# Gallium vacancies: defect formation energy, maximum shift of a host atom, maximum gap near the Fermi level and maximum atomic spin moment

Below are the defect formation energy, maximum shift of a host atom, maximum gap near the Fermi level and maximum atomic spin moment of 9 gallium vacancies. The values come from r2SCAN calculations done in the unnamed code, not from measurement.

| crystal | crystal structure | defect | defect formation energy (eV) | max. shift of a host atom (Å) | max. gap near the Fermi level (eV) | max. spin moment of an atom (μB) |
|---|---|---|---|---|---|---|
| CaGa4O7 | C2/c | Ga vacancy (site 2 of 2), cell of 23 atoms | 10.1 | 0.5 | 1.9 | 0.74 |
| Lu3GaO6 | R-3 | Ga vacancy (site 2 of 2), cell of 39 atoms | 9.9 | 0.2 | 4.3 | 0.27 |
| Ga3InO6 | R3 | Ga vacancy (site 1 of 3), cell of 39 atoms | 9.4 | 0.4 | 2.0 | 0.53 |
| YAlGa4N6 | Cm | Ga vacancy (site 2 of 2), cell of 35 atoms | 7.5 | 0.2 | 1.3 | 0.58 |
| AlGa2N3 | Imm2 | Ga vacancy, cell of 29 atoms | 7.4 | 0.2 | 1.8 | 0.51 |
| Al2GaInN4 | I-4 | Ga vacancy, cell of 39 atoms | 7.3 | 0.3 | 1.3 | 0.48 |
| ScGaN2 | P-4m2 | Ga vacancy, cell of 31 atoms | 7.1 | 0.4 | 1.7 | 0.47 |
| ScGaCu2O4 | P-3m1 | Ga vacancy, cell of 31 atoms | 6.9 | 0.2 | 1.8 | 0.23 |
| GaInSe2 | – | Ga vacancy, sheet, cell of 47 atoms | 2.6 | 1.0 | 1.3 | 0.10 |

In most cases, the crystal with the larger maximum atomic spin moment also has the higher defect formation energy. An example that does not fit is the Ga vacancy in AlGa2N3, whose maximum atomic spin moment (0.51 μB) is larger than that of the Ga vacancy in Lu3GaO6 (0.27 μB), although its defect formation energy (7.4 eV) is lower than that of the Ga vacancy in Lu3GaO6 (9.9 eV). The mean defect formation energy is 9.1 eV among the 4 crystals that contain oxygen and 6.4 eV among all others.

The defect energies are given for neutral defects, with atoms exchanged with the pure elements.